For 8 crystals of space group I4/mmm, the longitudinal speed of sound and transverse speed of sound were calculated with PET-OMat-S. The calculations were performed with UPET, and the results are collected in the table.

\begin{tabular}{lrr}
\hline
crystal & longitudinal speed of sound (km/s) & transverse speed of sound (km/s) \\
\hline
FeN & 7.3 & 4.1 \\
Co2NiPt & 4.8 & 2.7 \\
YNi2P2C & 6.4 & 3.1 \\
Fe4Pd & 5.2 & 2.3 \\
Fe2Ni & 5.2 & 2.4 \\
Fe2CoCu & 5.3 & 2.6 \\
Sc5In2N7 & 8.0 & 4.8 \\
YGa2Pt2 & 3.9 & 1.9 \\
\hline
\end{tabular}

The longitudinal speed of sound ranges from 3.9 km/s for YGa2Pt2 to 8.0 km/s for Sc5In2N7. In general, a higher transverse speed of sound is accompanied by a higher longitudinal speed of sound. Counter to this tendency, the longitudinal speed of sound of Co2NiPt (4.8 km/s) is lower than that of Fe4Pd (5.2 km/s), even though the transverse speed of sound of Co2NiPt is higher (2.7 km/s vs 2.3 km/s).